Density and band gap of crystals of space group R-3

Below are PBEsol values of density and band gap for 11 crystals of space group R-3, obtained with the unnamed plane-wave code.

| crystal | density (g/cm³) | band gap (eV) |
|---|---|---|
| CuAg3Au2Sn6 | 9.45 | 0.0 |
| Zr3Au4 | 13.19 | 0.0 |
| Ba2SrRuS6 | 4.37 | 0.0 |
| MnFeC2O6 | 3.96 | 0.0 |
| MnCoC2O6 | 4.10 | 0.0 |
| CdWF6 | 3.74 | 0.6 |
| TiZnO3 | 5.24 | 3.1 |
| ZnCdC2O6 | 4.80 | 3.3 |
| HfZnO3 | 8.47 | 3.9 |
| ZrZnO3 | 5.89 | 4.0 |
| MgTiF6 | 2.71 | 4.7 |

Band gap and density show no clear relation in this table.